### Band gap and Debye temperature of crystals of space group P2_1/c

For 11 crystals of space group P2_1/c we have calculated the band gap and Debye temperature with PBEsol, and the runs were done in VASP. The results are tabulated below.

```
crystal	band gap (eV)	elastic Debye temperature (K)
OsAsS	1.2	454.94
RbInBr4	1.9	129.74
OsP4	0.6	548.26
LiCdN	0.0	338.45
RuP4	0.6	624.15
BaZrAl2O6	4.0	533.47
RuOsP4	0.7	599.01
HfGeO4	2.6	560.73
ZrO2	3.6	575.81
HfO2	4.0	471.14
ZnCdSe4	0.6	235.27
```

Mean band gap: 3.5 eV for the 4 crystals that contain oxygen, 0.8 eV for all the others. No obvious pattern links the band gap of these crystals to their Debye temperature.

Measured band gaps are usually larger than those obtained with PBEsol.